**Summary of calculated band gaps in crystals that contain sulfur**

We calculated the band gaps of 12 crystals that contain sulfur with PBEsol, using FLEUR, and collect the results here. The crystal structures were relaxed beforehand with r2SCAN. The mean atomic mass is not a result of the calculations. It follows directly from the formula.

| crystal | mean atomic mass (u) | band gap (eV) |
|---|---|---|
| Ag2HgSnSe2S2 (Amm2) | 95 | 0.00 |
| AlCuS2 (I-42d) | 39 | 1.71 |
| Sn3PbSeS3 (P4/mmm) | 92 | 0.00 |
| MgSc2S4 (spinel) | 35 | 1.46 |
| ZrSF2 (P4/mmm) | 40 | 1.19 |
| Cd3SeS2 (P-3m1) | 80 | 0.00 |
| Sn3PbSeS3 (Imma) | 92 | 0.00 |
| Zn2CdSe2S (P3m1) | 72 | 1.04 |
| Li2MgSnS4 (Pc) | 36 | 2.49 |
| MgCdS2 (P-4m2) | 50 | 1.97 |
| Ba2Ag2CS (P-6m2) | 89 | 0.00 |
| Mg5ZnS6 (C2/m) | 32 | 1.78 |

The mean band gap is 1.93 eV for the 4 crystals that contain magnesium and 0.49 eV for all others. On the whole, a larger band gap goes with a lower mean atomic mass, but not in every case. The trend does not hold for MgCdS2 and MgSc2S4. With 1.97 eV against 1.46 eV, MgCdS2 has the larger band gap, and still its mean atomic mass, at 50 u, is higher than that of MgSc2S4, at 35 u.